The formation energy, lattice parameter a and density shown for these 9 crystals of space group P-62m that contain sulfur are calculated values, obtained with PBE in CP2K 2026.2.

| crystal | formation energy (eV/atom) | a (Å) | density (g/cm³) |
|---|---|---|---|
| Re3S3N2 | 0.7244 | 6.63 | 11.044 |
| Re3P2S3 | 0.0974 | 6.95 | 9.848 |
| Re3As2S3 | 0.2681 | 7.00 | 10.213 |
| Re3Sb2S3 | 0.4675 | 7.15 | 10.001 |
| Hf3As2S3 | −1.1745 | 7.16 | 7.942 |
| Hf3Bi2S3 | −0.8395 | 7.35 | 8.938 |
| NaS | −0.8483 | 7.74 | 1.960 |
| LiY3Se2S3 | −1.5384 | 9.19 | 2.789 |
| LiY3Te2S3 | −1.4049 | 9.65 | 2.966 |

As a rule, though not without exceptions, the density is higher where the formation energy is higher. The rule does not hold for every pair. NaS has a higher formation energy than LiY3Te2S3 (−0.8483 eV/atom against −1.4049 eV/atom), yet a lower density (1.960 g/cm³ against 2.966 g/cm³). Down a group, the formation energy grows at each step in this series: Re3P2S3 0.0974 eV/atom, Re3As2S3 0.2681 eV/atom, Re3Sb2S3 0.4675 eV/atom. Splitting the table helps: the 4 entries that contain rhenium average 0.3894 eV/atom in formation energy, the remaining ones −1.1611 eV/atom. At the top stands Re3S3N2, whose formation energy of 0.7244 eV/atom is the highest in the table. At the other end lies LiY3Se2S3, at −1.5384 eV/atom.